The table below lists the maximum zone-centre phonon frequency without LO shift, band gap and minimum optical phonon frequency of 14 crystals of space group I-42m, which I calculated with r2SCAN in the unnamed code.

| crystal | max. phonon at Γ, no LO shift (cm⁻¹) | band gap (eV) | min. optical phonon at Γ (cm⁻¹) |
|---|---|---|---|
| Cu2HgPbTe4 | 162.4 | 0.000 | 36.1 |
| Cu2HgSnTe4 | 186.8 | 0.000 | 36.2 |
| Cu2HgGeTe4 | 221.3 | 0.000 | 36.3 |
| CdAg2SnSe4 | 226.7 | 0.167 | 27.4 |
| MgAg2SnTe4 | 248.5 | 0.399 | 31.8 |
| CdAg2GeSe4 | 266.8 | 0.291 | 26.1 |
| MgAg2SnSe4 | 280.0 | 0.468 | 35.1 |
| Cu3SbS4 | 316.9 | 0.000 | 73.2 |
| Mg2GaAuS4 | 358.7 | 1.853 | -33.4 |
| MgCu2SnS4 | 367.3 | 0.619 | 75.9 |
| TiCdCu2S4 | 411.4 | 0.870 | 62.3 |
| Zr2TiSnO8 | 731.1 | 2.708 | 89.3 |
| SrAl2SnO6 | 766.0 | 1.495 | -223.2 |
| CaTi2PbO6 | 810.1 | 2.176 | -117.9 |

Averaged over the 3 crystals that contain oxygen, the band gap is 2.126 eV, against 0.424 eV for the rest. In general, a larger band gap goes with a higher maximum zone-centre phonon frequency without LO shift in this set, with some exceptions. Not every crystal fits. Compared with Cu3SbS4, MgAg2SnTe4 has a larger band gap (0.399 eV versus 0.000 eV) but a lower maximum zone-centre phonon frequency without LO shift (248.5 cm⁻¹ versus 316.9 cm⁻¹). In the phonon table below, I list imaginary frequencies as negative numbers. Any negative entry means the structure is not stable in this form.